## Computed mean nearest-neighbour distance, density and maximum atomic spin moment for crystals of space group R-3m

The table below lists the mean nearest-neighbour distance, density and maximum atomic spin moment of 6 crystals of space group R-3m, calculated at the r2SCAN level with VASP 6.6.1. The mean atomic mass given in the table follows from the composition alone and does not depend on the calculations.

| crystal | mean nearest-neighbour distance (Å) | mean atomic mass (u) | density (g/cm³) | max. spin moment of an atom (μB) |
|---|---|---|---|---|
| Cu2H3IO3 | 1.369 | 34 | 4.725 | 0.652 |
| InFe6Si | 2.395 | 60 | 7.846 | 2.674 |
| CdFe6Si | 2.395 | 59 | 7.832 | 2.644 |
| HfCo3 | 2.498 | 89 | 11.561 | 1.447 |
| NaCrS2 | 2.531 | 35 | 3.248 | 3.070 |
| TiAl3Co3Mo | 2.613 | 50 | 6.193 | 1.636 |

A higher density is mostly found in crystals whose mean atomic mass is also higher. Not all pairs follow the trend. For NaCrS2, the mean atomic mass is higher than for Cu2H3IO3 (35 u against 34 u), while the density of NaCrS2 (3.248 g/cm³) is lower than that of Cu2H3IO3 (4.725 g/cm³). The volume per atom accounts for the order of the densities. With 17.78 Å³ against 11.91 Å³, the atoms of NaCrS2 occupy more space than those of Cu2H3IO3, which makes NaCrS2 the less dense crystal despite its heavier atoms. Of all entries, HfCo3 shows the highest density, 11.561 g/cm³, and NaCrS2 the lowest, 3.248 g/cm³.